## Calculated elastic constant C11 and longitudinal speed of sound for crystals of space group P-62m

For each of 13 crystals of space group P-62m, the elastic constant C11 and longitudinal speed of sound were calculated with r2SCAN, using the unnamed code, and are entered in the table.

\begin{tabular}{lrr}
\hline
crystal & C11 (GPa) & longitudinal speed of sound (km/s) \\
\hline
Ta2VN3 & 556.0 & 7.051 \\
ThRb2F6 & 70.7 & 3.684 \\
YMgAg & 74.8 & 3.812 \\
Mg3ZnIn2 & 62.8 & 3.697 \\
YAgSi & 160.6 & 5.280 \\
ThK2F6 & 73.6 & 3.998 \\
TaN & 563.6 & 6.439 \\
ThCs2F6 & 66.9 & 3.451 \\
YAgGe & 157.0 & 4.797 \\
Fe6Ge2C & 268.8 & 5.970 \\
Ta2WN3 & 502.2 & 6.064 \\
TaW2N3 & 677.4 & 6.412 \\
TaMo2N3 & 643.9 & 7.416 \\
\hline
\end{tabular}

Of all entries, TaW2N3 shows the highest elastic constant C11 (677.4 GPa) and Mg3ZnIn2 the lowest (62.8 GPa). In crystals whose elastic constant C11 is higher, the longitudinal speed of sound is mostly higher. Compare TaW2N3 with Ta2VN3: TaW2N3 has the higher elastic constant C11 (677.4 GPa against 556.0 GPa) but the lower longitudinal speed of sound (6.412 km/s against 7.051 km/s). For the 5 entries that contain nitrogen, the mean elastic constant C11 comes to 588.6 GPa, against 116.9 GPa for the others.